### Calculated band gaps of crystals that contain gallium

The table lists the band gaps of 12 crystals that contain gallium, calculated with AM05 in Quantum ESPRESSO. Before these calculations, each structure was relaxed with PBE. The mean atomic mass is not a calculated result. It follows from the formula.

\begin{tabular}{lrrr}
\hline
crystal & structure & mean atomic mass (u) & band gap (eV) \\
\hline
AlGaIn8As4P6 & P1 & 75.0 & 0.199 \\
YGaH2O4 & Pm & 28.1 & 3.090 \\
ScGaIn2O6 & R3 & 44.0 & 2.156 \\
LuGaFeO4 & R3m & 52.1 & 0.000 \\
Ga3Sb2P & I4/mmm & 80.6 & 0.000 \\
GaInSbP & Pmm2 & 84.3 & 0.000 \\
Sc2GaInN4 & Pmm2 & 41.3 & 1.521 \\
Al4GaP5 & R3m & 33.3 & 1.463 \\
GaB2Sb2As & P3m1 & 68.3 & 0.000 \\
GaNi3Bi & P-6m2 & 91.0 & 0.000 \\
Al2GaInO6 & Cm & 33.5 & 2.476 \\
Al3Ga2Sb4As & Imm2 & 78.2 & 0.406 \\
\hline
\end{tabular}

As a rule, a higher mean atomic mass goes with a smaller band gap, though not in every case. An exception: Al3Ga2Sb4As, with mean atomic mass 78.2 u, has a band gap of 0.406 eV, while LuGaFeO4, with mean atomic mass 52.1 u, has 0.000 eV. So Al3Ga2Sb4As has the higher mean atomic mass, but its band gap is larger. The mean band gap is 1.930 eV among the 4 crystals that contain oxygen and 0.449 eV among the rest.